## Calculated ionisation energy and electron affinity of films with (11-20) faces that contain oxygen

We calculated the ionisation energy and electron affinity for 11 films with (11-20) faces that contain oxygen with PBEsol in CP2K. The results are given in the table. The structures used here had first been relaxed with a different method, r2SCAN.

```
crystal           crystal structure    film  ionisation energy (eV)  electron affinity (eV)
LiSbO3(11-20)                   R-3  10.4 Å                    7.45                   5.297
TiO2(11-20)                  P6_222  12.4 Å                    7.34                   4.139
LiNbO3(11-20)                   R3c  10.3 Å                    7.11                   3.938
PdAs2O6(11-20)                P-31m   7.4 Å                    6.65                   6.581
BaMgC2O6(11-20)                R-3m  10.1 Å                    6.64                   2.845
MgHfIn2O6(11-20)              P-3m1   3.5 Å                    6.27                   4.201
LaAlO3(11-20)                  R-3c   8.0 Å                    6.21                   2.519
InGaZnO4(11-20)                 R3m   8.3 Å                    6.10                   4.799
MgZnO2(11-20)                  P3m1   4.9 Å                    5.75                   3.598
RbSrCO3F(11-20)               P-6m2  13.2 Å                    5.23                   1.597
BaSrO2(11-20)                 P-6m2   5.5 Å                    2.24                   1.313
```

In this set, the ionisation energy ranged from 2.24 eV for BaSrO2(11-20) to 7.45 eV for LiSbO3(11-20). The table showed a tendency for the ionisation energy to be higher in crystals whose electron affinity was larger. For InGaZnO4(11-20) compared with LiNbO3(11-20), the tendency was reversed. The electron affinity was 4.799 eV against 3.938 eV, while the ionisation energy was 6.10 eV against 7.11 eV, so InGaZnO4(11-20) had the larger electron affinity and still the lower ionisation energy.